Using Stillinger-Weber in LAMMPS 22 Jul 2025, the shear modulus and elastic constant C12 were calculated for 9 crystals of space group P6_3mc, and these values make up the table below.

| crystal | shear modulus (GPa) | C12 (GPa) |
|---|---|---|
| CdS | 41.7 | 34 |
| Zn2CdS3 | 34.4 | 57 |
| Zn3Te2Se | 28.3 | 55 |
| ZnHgS2 | 28.1 | 67 |
| HgCdSe2 | 24.6 | 37 |
| ZnHgSe2 | 22.5 | 47 |
| ZnS | 22.2 | 65 |
| Zn2HgTe3 | 18.1 | 39 |
| Hg3TeSe2 | 16.5 | 37 |

Comparing the elastic constant C12 with the shear modulus, no clear relation between the two can be seen for these crystals. Among the 3 crystals that contain cadmium, the shear modulus averages 33.6 GPa, whereas the other crystals average 22.6 GPa.